### Minimum direct gap, surface energy, ionisation energy and electron affinity of films with (10-10) faces that contain tellurium

The table lists the minimum direct gap, surface energy, ionisation energy and electron affinity of 11 films with (10-10) faces that contain tellurium, calculated with PBEsol in Quantum ESPRESSO.

\begin{tabular}{lrrrrrr}
\hline
crystal & crystal structure & film & minimum direct gap (eV) & surface energy (J/m²) & ionisation energy (eV) & electron affinity (eV) \\
\hline
HgTe(10-10) & wurtzite & 16.0 Å & 0.16 & 0.155 & 4.8 & 4.7 \\
CdTe(10-10) & wurtzite & 4.0 Å & 1.75 & 0.225 & 5.3 & 3.6 \\
Cd3TeSe2(10-10) & P6\_3mc & 7.6 Å & 1.06 & 0.250 & 5.3 & 4.3 \\
MgZnCdTe3(10-10) & P6\_3mc & 11.6 Å & 1.55 & 0.261 & 5.3 & 3.8 \\
ZnTe(10-10) & P6\_3mc & 3.7 Å & 1.95 & 0.285 & 5.5 & 3.5 \\
MgTe(10-10) & wurtzite & 4.0 Å & 2.88 & 0.302 & 5.8 & 3.0 \\
SbTe(10-10) & P-3m1 & 5.0 Å & 0.51 & 0.358 & 4.6 & 4.3 \\
Pb6Te5Se(10-10) & P-3m1 & 7.8 Å & 0.57 & 0.419 & 4.7 & 4.1 \\
PtTe2(10-10) & CdI2 type & 3.5 Å & 1.21 & 0.425 & 4.7 & 4.3 \\
Pb3Te2Se(10-10) & P-3m1 & 11.6 Å & 0.46 & 0.448 & 4.5 & 4.2 \\
NaLaTe2(10-10) & R-3m & 6.6 Å & 1.25 & 0.579 & 4.3 & 3.1 \\
\hline
\end{tabular}

The surface energy ranges from 0.155 J/m² for HgTe(10-10) to 0.579 J/m² for NaLaTe2(10-10). Crystals with a higher surface energy tend to have a lower ionisation energy. The trend does not hold everywhere. Compared with HgTe(10-10), MgTe(10-10) has a higher surface energy (0.302 J/m² against 0.155 J/m²), but its ionisation energy is higher (5.8 eV against 4.8 eV).